The elastic constant C33, elastic constant C11, minimum optical phonon frequency and volume per atom given here for 16 crystals of four elements are computed values. They come from MACE-MPA-0 calculations carried out with MACE.

<table>
<tr><th>crystal</th><th>structure</th><th>C33 (GPa)</th><th>C11 (GPa)</th><th>min. optical phonon at Γ (cm⁻¹)</th><th>volume per atom (Å³)</th></tr>
<tr><td>BaCa2PbSe</td><td>P4/mmm</td><td>64</td><td>61</td><td>−77</td><td>38.670</td></tr>
<tr><td>Li4GaIn2Bi</td><td>R-3m</td><td>58</td><td>53</td><td>43</td><td>20.086</td></tr>
<tr><td>Sc2Zn4FeGe2</td><td>I4/mmm</td><td>140</td><td>136</td><td>71</td><td>17.407</td></tr>
<tr><td>ZrHgCO</td><td>P3m1</td><td>126</td><td>123</td><td>12</td><td>17.222</td></tr>
<tr><td>BaCaCd2O4</td><td>P4/mmm</td><td>124</td><td>193</td><td>−130</td><td>16.548</td></tr>
<tr><td>TiCoSi2Ge2</td><td>R3m</td><td>228</td><td>161</td><td>136</td><td>15.512</td></tr>
<tr><td>LuCoCuP2</td><td>I-4m2</td><td>224</td><td>249</td><td>99</td><td>13.850</td></tr>
<tr><td>NaLaHf2O6</td><td>P4/mmm</td><td>331</td><td>318</td><td>−72</td><td>13.839</td></tr>
<tr><td>MnCo2Ni2Pt3</td><td>P4mm</td><td>237</td><td>335</td><td>54</td><td>13.141</td></tr>
<tr><td>FeCoNiPt</td><td>P4/mmm</td><td>326</td><td>293</td><td>96</td><td>12.660</td></tr>
<tr><td>MnNi9PtRu</td><td>P4mm</td><td>279</td><td>289</td><td>86</td><td>11.831</td></tr>
<tr><td>Zr3Ta2CrC6</td><td>P3m1</td><td>508</td><td>510</td><td>72</td><td>11.631</td></tr>
<tr><td>TiTaNb2C4</td><td>P4/mmm</td><td>666</td><td>678</td><td>144</td><td>11.046</td></tr>
<tr><td>Nb2VCN2</td><td>I4mm</td><td>367</td><td>443</td><td>77</td><td>10.540</td></tr>
<tr><td>Ti2TaCN2</td><td>P3m1</td><td>624</td><td>496</td><td>100</td><td>10.532</td></tr>
<tr><td>Al2FeRuO6</td><td>R3</td><td>247</td><td>309</td><td>155</td><td>9.818</td></tr>
</table>

Volume per atom and minimum optical phonon frequency tend to move in opposite directions. Where the volume per atom is larger, the minimum optical phonon frequency is usually lower. The trend does not hold for TiCoSi2Ge2 and Zr3Ta2CrC6. TiCoSi2Ge2 has a larger volume per atom than Zr3Ta2CrC6 (15.512 Å³ and 11.631 Å³). Its minimum optical phonon frequency of 136 cm⁻¹ is still higher than the 72 cm⁻¹ of Zr3Ta2CrC6. LuCoCuP2 and NaLaHf2O6 have nearly the same volume per atom, at 13.850 Å³ and 13.839 Å³. Their minimum optical phonon frequencies differ clearly, at 99 cm⁻¹ and −72 cm⁻¹. Negative values in the phonon table stand for imaginary frequencies. An imaginary frequency shows that the structure is not stable in this form. These calculations say nothing about whether all the crystals can be made. A few of them exist only on paper.